# Notes on crystals of four elements: density, minimum optical phonon frequency, maximum zone-centre phonon frequency without LO shift and mean nearest-neighbour distance

Here are 17 crystals of four elements. For each one we give the density, minimum optical phonon frequency, maximum zone-centre phonon frequency without LO shift and mean nearest-neighbour distance, calculated with PET-OMat-S in UPET.

```
crystal       structure  density (g/cm³)  min. optical phonon at Γ (cm⁻¹)  max. phonon at Γ, no LO shift (cm⁻¹)  mean nearest-neighbour distance (Å)
NaInPtPb          F-43m             10.5                            69.70                                 200.4                                 3.03
InAg4Sn2Sb       I4/mmm              7.6                           -59.52                                 119.9                                 2.91
SbAs3Te5Se           Cm              5.6                           -35.19                                 208.5                                 2.84
Li2TiPbSe4         Pmm2              5.2                          -170.42                                 307.4                                 2.64
Al7Ni2Cu3Ru2       P4mm              6.4                            60.03                                 395.7                                 2.55
CaAlSbS             R3m              3.0                            59.20                                 368.2                                 2.52
AlGa2In3P6         P3m1              4.1                            38.07                                 425.9                                 2.44
Sc6Al2CN          Fm-3m              3.3                           109.17                                 528.0                                 2.41
GaB2SbAs2         I-4m2              5.4                            92.54                                 592.2                                 2.24
Zr2CrCN2          P-3m1              6.7                           149.61                                 590.7                                 2.22
Ba2TaFeO6         Fm-3m              7.3                           119.30                                 732.2                                 2.20
Nb2Si2Ge3C         Amm2              5.2                           -88.17                                 745.4                                 2.19
Ti3NbMoN5          I4mm              6.7                           -36.39                                 619.6                                 2.12
Sr2HfMnO6          I4/m              6.7                            28.90                                 772.1                                 2.09
AlGa2In2N5        I-4m2              5.9                            89.79                                 678.0                                 2.00
AlRuSb2O6          C2/m              6.4                          -322.72                                 714.7                                 1.96
YAlGa2N4             Pm              5.0                           118.54                                 760.2                                 1.96
```

Knowing the minimum optical phonon frequency of a crystal in this table does not tell you much about its maximum zone-centre phonon frequency without LO shift. How should we read a negative phonon frequency? By convention it marks an imaginary frequency. So a negative entry in this table means the structure is unstable in its present form.